## Table of gap between filled and empty levels and maximum atomic spin moment for point defects in crystals that contain zirconium

Listed here are 10 point defects in crystals that contain zirconium with their gap between filled and empty levels and maximum atomic spin moment, calculated at the PBE level using CP2K 2026.2. The crystal structures were relaxed beforehand with a different method, PBEsol.

```
crystal     crystal structure                                      defect  gap between filled and empty levels (eV)  max. spin moment of an atom (μB)
Zr3Ge3N8                 R-3m  Zr vacancy (6-fold site), cell of 27 atoms                                     0.000                               0.6
ZrMnF6                  Fm-3m                  In-doped, cell of 32 atoms                                     0.000                               4.9
ZrHfN2Cl2                   –           Te-doped, sheet, cell of 24 atoms                                     0.000                               0.7
ZrTi3O8                    Pm                  Ga-doped, cell of 24 atoms                                     0.022                               0.2
ZrHfGe2O8                 I-4  Ge vacancy (site 2 of 2), cell of 23 atoms                                     0.434                               0.8
ZrHfSiGeO8                I-4                  Ta-doped, cell of 48 atoms                                     0.489                               0.9
Zr2WMoO10                  Cm                                        5% N                                     0.601                               0.7
ZrO2                   P2_1/c                   P-doped, cell of 24 atoms                                     0.713                               0.7
ZrHfGeSnO8                I-4            H interstitial, cell of 25 atoms                                     1.127                               0.7
Ba3ZrTi2O9              P-3m1            O interstitial, cell of 31 atoms                                     1.371                               1.3
```

Across this set, the gap between filled and empty levels gives no reliable indication of the maximum atomic spin moment.